**Computed band gaps across a set of crystals of space group Pm that contain nitrogen**

This table reports the band gaps of 8 crystals of space group Pm that contain nitrogen, calculated with LDA using SIESTA 5.4.2. Before these calculations, the structures had been relaxed with PBEsol. Mean atomic masses were obtained from the formulas and are not outputs of the calculations.

```
crystal    band gap (eV)  mean atomic mass (u)
Al7GaN8            4.017                 23.17
Al7InN8            3.006                 25.98
ZrSi2N4            2.031                 29.06
Al2Ga2PN3          0.000                 33.30
Ga3AlN4            2.544                 36.52
ScAlIn2N4          1.141                 44.70
Zr2NbCN2           0.000                 52.56
GaIn3N4            0.148                 58.78
```

- Crystals with a higher mean atomic mass tend to have a smaller band gap.
- Compared with Al2Ga2PN3, ScAlIn2N4 has a higher mean atomic mass (44.70 u vs. 33.30 u) and still a larger band gap (1.141 eV vs. 0.000 eV), contrary to the trend.
- The 5 crystals that contain aluminium have a mean band gap of 2.142 eV, compared with 0.726 eV for the rest.